Below, the Debye temperature, bulk modulus and Poisson's ratio are listed for 17 crystals that contain cobalt. These values were obtained from calculations with EAM in LAMMPS.

```
crystal             elastic Debye temperature (K)  bulk modulus (GPa)  Poisson's ratio
CoNiPt4 (P4/nmm)                            271.7                 244             0.37
Ta5CoMo4 (P4/mmm)                           314.7                 205             0.33
CoNi5Pt2 (Immm)                             332.9                 204             0.35
FeCo (CsCl type)                            424.5                 188             0.34
Co3Ni4Pt (P2/m)                             371.0                 188             0.34
Fe4Co3Pd (Cmmm)                             399.1                 186             0.34
Co5Pd (R32)                                 361.9                 184             0.36
CoNi8 (I4/mmm)                              457.7                 180             0.30
Co3Ni5 (P2/m)                               441.0                 180             0.31
CoAu4 (I4/m)                                192.1                 178             0.40
Co3Pd (Pmmm)                                348.5                 176             0.36
FeCo2Ni3 (P4mm)                             414.9                 167             0.32
Fe2CoNi2Pd3 (Amm2)                          322.1                 161             0.36
AlCo (CsCl type)                            600.2                 157             0.22
Fe2CoPd (Pmmm)                              314.1                 155             0.37
Co2Cu (I4/mmm)                              391.5                 154             0.32
Fe3Co3Ni2 (Pmmm)                            367.0                 151             0.35
```

When the crystals are compared by bulk modulus and by Debye temperature, no clear connection between the two is found. The highest bulk modulus in the table is found for CoNiPt4 (244 GPa), and the lowest for Fe3Co3Ni2 (151 GPa).